The table lists ionisation energy and mean nearest-neighbour distance for 14 films that contain gallium, all calculated with r2SCAN in the unnamed code.

```
crystal            crystal structure    film  ionisation energy (eV)  mean nearest-neighbour distance (Å)
AlGaO3(010)                       Cc  11.2 Å                     7.4                                 1.73
Zn2GaNO2(100)                 Cmc2_1  14.4 Å                     5.7                                 1.91
ScAl3Ga2N6(010)                 C2/m  13.4 Å                     5.1                                 1.99
GaAgBrN(11-20)                   R3m   6.6 Å                     5.9                                 2.12
GaP(110)                 zinc blende   3.8 Å                     5.8                                 2.28
Ga5As2P3(11-20)                  R3m   4.0 Å                     5.7                                 2.31
Al2Ga2AsP3(010)                   Cm   9.8 Å                     5.7                                 2.35
Al2GaIn2P5(11-20)                R3m   8.0 Å                     5.7                                 2.37
ZnGaAgSe3(010)                    Cm   4.0 Å                     5.8                                 2.38
Ga4SbAsP2(11-20)                 R3m  10.2 Å                     5.1                                 2.39
AlGa2SbAs2(11-20)               P3m1   6.2 Å                     5.2                                 2.48
GaInAs2(11-20)                  P3m1   6.2 Å                     5.5                                 2.50
GaInSb2(100)                  Pmn2_1   6.7 Å                     4.8                                 2.70
GaIn4Sb5(100)                  I-4m2   9.3 Å                     4.7                                 2.78
```

GaIn4Sb5(100) has the largest mean nearest-neighbour distance, at 2.78 Å. AlGaO3(010) has the smallest, at 1.73 Å. On the whole, crystals with a higher ionisation energy have a smaller mean nearest-neighbour distance, though not without exception. Compare ZnGaAgSe3(010) with ScAl3Ga2N6(010): ZnGaAgSe3(010) has the higher ionisation energy (5.8 eV against 5.1 eV) but the larger mean nearest-neighbour distance (2.38 Å against 1.99 Å). The ionisation energy hardly differs between Zn2GaNO2(100) (5.7 eV) and ZnGaAgSe3(010) (5.8 eV), yet the mean nearest-neighbour distance does: 1.91 Å against 2.38 Å.